Crystals of space group Cm compared by minimum direct gap and formation energy

I run r2SCAN+D3(BJ) calculations in GPAW for 8 crystals of space group Cm, and the table shows the resulting minimum direct gap and formation energy. I include the mean atomic mass for comparison, but it comes straight from the formula, not from the calculations.

```
crystal       minimum direct gap (eV)  mean atomic mass (u)  formation energy (eV/atom)
BiSb3Te3Se3                     0.249                 119.4                       -0.23
Bi3SbTeSe3S2                    0.521                 117.7                       -0.39
GaSb3Te2Se4                     0.569                 100.6                       -0.26
AlIn7Te8                        0.922                 115.7                       -0.45
AlIn7Se8                        1.031                  91.4                       -0.68
Hf2Sn2Se5S3                     1.456                  90.5                       -1.09
AlIn7S8                         1.466                  68.0                       -0.80
W2MoSe2S4                       1.508                  83.3                       -0.91
```

The minimum direct gap ranges from 0.249 eV for BiSb3Te3Se3 up to 1.508 eV for W2MoSe2S4. Crystals with a larger minimum direct gap mostly have a lower mean atomic mass, though not without exception. Against this tendency, AlIn7Te8 has a larger minimum direct gap than GaSb3Te2Se4 (0.922 eV against 0.569 eV) and yet a higher mean atomic mass (115.7 u against 100.6 u). Hf2Sn2Se5S3 and AlIn7S8 have nearly the same minimum direct gap, 1.456 eV and 1.466 eV, but their mean atomic mass differs clearly: 90.5 u against 68.0 u. These calculations do not show whether all of these crystals can be made, and some of them exist only on paper.